This table holds calculated values, not measured ones: the band gaps of 8 crystals that contain magnesium, obtained with HSE06 in VASP. For the structures themselves I relied on a prior relaxation with r2SCAN. Unlike the other columns, the mean atomic mass follows from the formula alone.

| crystal | structure | band gap (eV) | mean atomic mass (u) |
|---|---|---|---|
| KMgScH6 | P-6m2 | 2.081 | 13 |
| Mg2TiSnO6 | Pmm2 | 3.868 | 31 |
| Mg2GeSnO6 | Cc | 3.838 | 34 |
| MgGeP2 | Pna2_1 | 2.166 | 40 |
| Mg3BeSe4 | P-43m | 3.707 | 50 |
| MgZn3Te2Se2 | P3m1 | 1.438 | 79 |
| Mg3ZnTe4 | Cmmm | 0.830 | 81 |
| MgSnPbTe3 | P3m1 | 0.434 | 122 |

Of all the crystals here, Mg2TiSnO6 has the largest band gap (3.868 eV), while MgSnPbTe3 has the smallest (0.434 eV). Crystals with a higher mean atomic mass mostly have a smaller band gap. Compare Mg2GeSnO6 with KMgScH6. Although Mg2GeSnO6 has the higher mean atomic mass, 34 u against 13 u, its band gap of 3.838 eV is larger than that of KMgScH6, 2.081 eV.